Calculation record: substitution energy, change in volume per atom and distance to the site's neighbours of tellurium-doped crystals

Listed below are 9 tellurium-doped crystals with their substitution energy, change in volume per atom and distance to the site's neighbours, calculated in MACE 0.3.16 at the MACE-MPA-0 level.

| crystal | crystal structure | defect | substitution energy (eV) | change in volume (%) | mean distance to neighbours (Å) |
|---|---|---|---|---|---|
| Cs2BrCl | P4/mmm | Te-doped, +1.2% biaxial strain in the (001) plane, cell of 32 atoms | 3.0 | 1.478 | 4.021 |
| Ca3SbN | Pm-3m | Te-doped, cell of 35 atoms | -0.5 | -0.840 | 3.490 |
| Ca3Hg3As2P | P3 | Te-doped, cell of 27 atoms | -0.5 | 3.730 | 3.325 |
| Ga3InP4 | Amm2 | Te-doped, cell of 32 atoms | -0.1 | 2.086 | 2.732 |
| Ta5AuS | F-43m | Te-doped, cell of 28 atoms | 3.2 | 2.090 | 2.691 |
| Zn5HgSeS5 | P3m1 | Te-doped, cell of 48 atoms | 1.0 | 1.730 | 2.585 |
| LaOs4P12 | Im-3 | Te-doped, cell of 34 atoms | 1.5 | 2.115 | 2.529 |
| MgO2 | Pa-3 | Te-doped, cell of 48 atoms | 3.8 | 1.788 | 2.219 |
| SiC | P3m1 | Te-doped, cell of 40 atoms | 5.0 | 1.874 | 2.063 |

The distance to the site's neighbours and the substitution energy tend to move in opposite directions: where the distance to the site's neighbours is larger, the substitution energy is mostly lower. Te-doped Cs2BrCl and Te-doped Ga3InP4 depart from this tendency. The distance to the site's neighbours of Te-doped Cs2BrCl is larger (4.021 Å against 2.732 Å), but its substitution energy is higher (3.0 eV against -0.1 eV). The distance to the site's neighbours is largest for Te-doped Cs2BrCl, at 4.021 Å, and smallest for Te-doped SiC, at 2.063 Å. The distance to the site's neighbours of Te-doped Ga3InP4, 2.732 Å, is close to that of Te-doped Ta5AuS, 2.691 Å. Their substitution energies differ clearly: -0.1 eV against 3.2 eV. The energies listed are for neutral defects, taking the pure elements as the source and sink of atoms.